The work function and mean nearest-neighbour distance of 10 films that contain aluminium are collected here. Each value is the result of a calculation with PBE in VASP 6.6.1.

```
crystal          crystal structure                     film  work function (eV)  mean nearest-neighbour distance (Å)
AlNiCu(110)           half-Heusler                    3.9 Å                4.45                               2.3807
Al4Ni3(001)                   C2/m                   13.7 Å                4.39                               2.4029
AlNiCu2(11-20)                P3m1                    8.0 Å                4.29                               2.4343
Al3Ni5W2(110)                    –   10 Å, W at the surface                4.70                               2.4809
Al3Ni(11-20)                  R-3m                    7.2 Å                4.23                               2.4899
Al2Pd(111)            antifluorite                   10.3 Å                4.18                               2.5303
Al2WMoSi2(100)                   –   8 Å, Al at the surface                3.30                               2.6047
Hf4AlSi3(10-10)                  –  13 Å, Al at the surface                4.10                               2.6992
TaAl3(100)                  I4/mmm                    7.7 Å                4.35                               2.7128
Al2Ga(001)                       –   9 Å, Al at the surface                3.97                               2.8439
```

At one end of the work function column stands Al3Ni5W2(110) with 4.70 eV. At the other end stands Al2WMoSi2(100) with 3.30 eV. There is a broad trend in the table. A larger mean nearest-neighbour distance tends to go with a smaller work function, though not in every case. Compare TaAl3(100) with Al2Pd(111). With 2.7128 Å against 2.5303 Å, TaAl3(100) has the larger mean nearest-neighbour distance. Its work function, however, is larger, at 4.35 eV against 4.18 eV. Al3Ni5W2(110) and Al4Ni3(001) form a further exception. For Al3Ni5W2(110) the mean nearest-neighbour distance is 2.4809 Å and for Al4Ni3(001) it is 2.4029 Å, so Al3Ni5W2(110) has the larger mean nearest-neighbour distance. Even so, the work function of Al3Ni5W2(110), 4.70 eV, is larger than that of Al4Ni3(001), 4.39 eV. Splitting the table helps here. The 5 crystals that contain nickel have a mean work function of 4.41 eV, the others one of 3.98 eV.